### Computed density and mean nearest-neighbour distance of selected crystals that contain sulfur

The following density and mean nearest-neighbour distance of 13 crystals that contain sulfur come from calculations I ran in the unnamed code with rVV10.

```
crystal        structure  density (g/cm³)  mean nearest-neighbour distance (Å)
Y3GeSbS7            P3m1            3.814                                 2.71
Sb2S3               Pnma            4.428                                 2.56
Hf2Te3S             C2/m            6.976                                 2.73
NbPt2S6             C2/m            6.031                                 2.44
In4Te3S3            C2/m            5.429                                 2.72
Ti3WTeSe5S2         P3m1            5.652                                 2.56
Re4Te5S3            P3m1            9.049                                 2.59
TaNbS4             P-6m2            5.624                                 2.50
Ta2W2Te5S3          P3m1            8.422                                 2.67
Ti2MoSe2S4          P3m1            4.397                                 2.47
TaWSe2S2            P3m1            7.838                                 2.51
Pt2MoSnS8             Cm            5.744                                 2.44
ScGeSnSbSe2S3       P3m1            4.629                                 2.74
```

For these crystals, mean nearest-neighbour distance and density appear unrelated. The 3 crystals that contain antimony have a mean density of 4.290 g/cm³, against 6.516 g/cm³ for the others. Although the mean nearest-neighbour distance of TaNbS4 (2.50 Å) is close to that of TaWSe2S2 (2.51 Å), their values of density, 5.624 g/cm³ and 7.838 g/cm³, are well separated.